Below are 13 crystals that contain nitrogen with their volume per atom, bulk modulus and Young's modulus, all computed with PET-OMAD-S using UPET.

```
crystal     structure  volume per atom (Å³)  bulk modulus (GPa)  Young's modulus (GPa)
TiNb2N3          Cmcm                  10.1               281.2                    394
ZrMo3C2N2       P-3m1                  10.7               296.6                    409
La3Ge2N3O4       Immm                  12.6               211.9                    283
VWN            P4/nmm                  10.9               302.8                    352
LaSc6AlN8        C2/m                  11.7               184.1                    276
YAlInN3         P-3m1                  11.7               183.5                    231
ScAl2GaN4        P2/m                   9.3               212.8                    372
Ga2InN3          P3m1                  12.7               157.5                    194
HgSiN2            R3m                  12.2               158.6                    154
Si2CN4         P2_1/m                   9.0               261.4                    323
Sr3SbN          Pm-3m                  27.0                50.3                    102
Sc2AlInN4        C2/m                  10.8               204.1                    300
LaGa2N3         P-3m1                  11.9               173.9                    230
```

The volume per atom ranges from 9.0 Å³ for Si2CN4 to 27.0 Å³ for Sr3SbN. On the whole, the volume per atom is smaller for crystals whose Young's modulus is higher. An exception: ZrMo3C2N2 has a higher Young's modulus than Si2CN4 (409 GPa against 323 GPa), yet its volume per atom is larger (10.7 Å³ against 9.0 Å³).